The following 7 point defects in crystals that contain silicon were calculated with GFN1-xTB in tblite 0.8.0, and the table gives their outward shift of the neighbours and maximum shift of a host atom.

```
crystal   crystal structure                                                                                    defect  mean outward shift of neighbours (Å)  max. shift of a host atom (Å)
Si4Ge3Sn                 Cm                                      Si vacancy (next to 3 Si and 1 Sn), cell of 31 atoms                                  −0.4                           1.35
Si3Ge4Sn                 Pm                                      Ge vacancy (next to 2 Ge and 2 Sn), cell of 31 atoms                                  −0.4                           0.67
Si3Sn                 P-4m2                                                              Sn vacancy, cell of 31 atoms                                  −0.5                           0.66
Si4GeSn                Imm2                                                       Sn-on-Ge antisite, cell of 30 atoms                                   0.1                           0.15
SiGe2Sn               I-42d                Ge-on-Sn antisite, −3% biaxial strain in the (001) plane, cell of 32 atoms                                  −0.1                           0.15
SiGe7                  P3m1                                                Ge vacancy (site 6 of 7), cell of 31 atoms                                  −0.1                           0.13
SiGe3                P2_1/m  Si-on-Ge antisite (site 1 of 3), +2% biaxial strain in the (001) plane, cell of 32 atoms                                   0.0                           0.04
```

The Si vacancy in Si4Ge3Sn has the largest maximum shift of a host atom in this set (1.35 Å). The smallest value is that of the Si-on-Ge antisite in SiGe3 (0.04 Å). The outward shift of the neighbours and the maximum shift of a host atom broadly move in opposite directions: a larger outward shift of the neighbours usually comes with a smaller maximum shift of a host atom. The tendency does not hold for the Si vacancy in Si4Ge3Sn compared with the Sn vacancy in Si3Sn. With a larger outward shift of the neighbours (−0.4 Å, against −0.5 Å for the Sn vacancy in Si3Sn), the Si vacancy in Si4Ge3Sn has a larger maximum shift of a host atom, 1.35 Å against 0.66 Å.